We calculated Fermi velocity and mean nearest-neighbour distance for 15 crystals with the rock-salt structure. The method was r2SCAN, and the program was VASP.

| crystal | mean Fermi velocity (×10⁵ m/s) | mean nearest-neighbour distance (Å) |
|---|---|---|
| PtSe | 11.5 | 2.6245 |
| GaS | 8.7 | 2.6067 |
| NiSb | 9.2 | 2.6107 |
| ZrGe | 5.1 | 2.7374 |
| DyP | 0.5 | 2.8340 |
| ThSb | 6.3 | 3.1881 |
| PdBi | 11.1 | 2.8404 |
| AsTe | 15.5 | 2.9497 |
| ZrSb | 6.1 | 2.9231 |
| GaSe | 9.8 | 2.7344 |
| ErAs | 0.6 | 2.8925 |
| FeS | 2.1 | 2.4983 |
| GaTe | 11.6 | 2.9304 |
| GeSb | 15.0 | 2.8850 |
| PdTe | 10.0 | 2.7854 |

For the mean nearest-neighbour distance, FeS marks the low end of the table and ThSb the high end. The mean nearest-neighbour distance and the Fermi velocity show no clear relation in this table. In the series GaS 2.6067 Å, GaSe 2.7344 Å, GaTe 2.9304 Å, one element moves down a group. The mean nearest-neighbour distance rises at each step.